## Calculated mean nearest-neighbour distance, maximum atomic spin moment and formation energy of crystals of space group P-3m1 that contain oxygen

The table lists 9 crystals of space group P-3m1 that contain oxygen. For each, it gives the mean nearest-neighbour distance, maximum atomic spin moment and formation energy. The values were calculated with r2SCAN in VASP.

| crystal | mean nearest-neighbour distance (Å) | max. spin moment of an atom (μB) | formation energy (eV/atom) |
|---|---|---|---|
| CsFeMo2O8 | 1.9035 | 4.150 | -2.13 |
| Pr2SO2 | 2.4886 | 1.848 | -3.50 |
| GdLuO3 | 2.2673 | 6.749 | -3.77 |
| Ba2MnCoO6 | 2.0759 | 2.734 | -2.33 |
| BaSrMn2O6 | 2.0740 | 2.809 | -2.59 |
| Ba3Ta2CoO9 | 2.1651 | 2.688 | -3.06 |
| Ba2SrV3O9 | 2.1134 | 1.067 | -3.02 |
| Gd2O3 | 2.3141 | 6.752 | -3.74 |
| Pr2O3 | 2.3784 | 1.849 | -3.79 |

The highest formation energy belonged to CsFeMo2O8. It came to -2.13 eV/atom. The lowest belonged to Pr2O3, at -3.79 eV/atom. Formation energy and mean nearest-neighbour distance tended to move in opposite directions. A higher formation energy usually came with a smaller mean nearest-neighbour distance. An exception appeared with Pr2SO2. Its formation energy of -3.50 eV/atom exceeded the -3.77 eV/atom of GdLuO3. Its mean nearest-neighbour distance of 2.4886 Å was nonetheless larger than that of GdLuO3, which was 2.2673 Å. The 4 crystals that contain barium had a mean formation energy of -2.75 eV/atom. The others averaged -3.39 eV/atom.